The table lists 6 crystals that contain mercury. For each, the transverse speed of sound, heat capacity at 300 K and longitudinal speed of sound come from LDA calculations run in VASP 6.6.1.

| crystal | structure | transverse speed of sound (km/s) | isobaric heat capacity at 300 K (J/(K·mol of atoms)) | longitudinal speed of sound (km/s) |
|---|---|---|---|---|
| HgCdSe2 | P-4m2 | 1.47 | 24.1 | 3.3 |
| Cd3HgSe4 | P-43m | 1.56 | 24.1 | 3.5 |
| SrHg | CsCl type | 1.53 | 25.9 | 2.8 |
| HgF2 | fluorite | 1.48 | 23.6 | 3.9 |
| MgHg | CsCl type | 1.28 | 25.4 | 3.0 |
| CaHg | CsCl type | 1.78 | 25.4 | 3.2 |

There is a tendency for the heat capacity at 300 K to be lower in crystals whose longitudinal speed of sound is higher. Of the crystals in the table, SrHg has the highest heat capacity at 300 K, 25.9 J/(K·mol of atoms), and HgF2 the lowest heat capacity at 300 K, 23.6 J/(K·mol of atoms).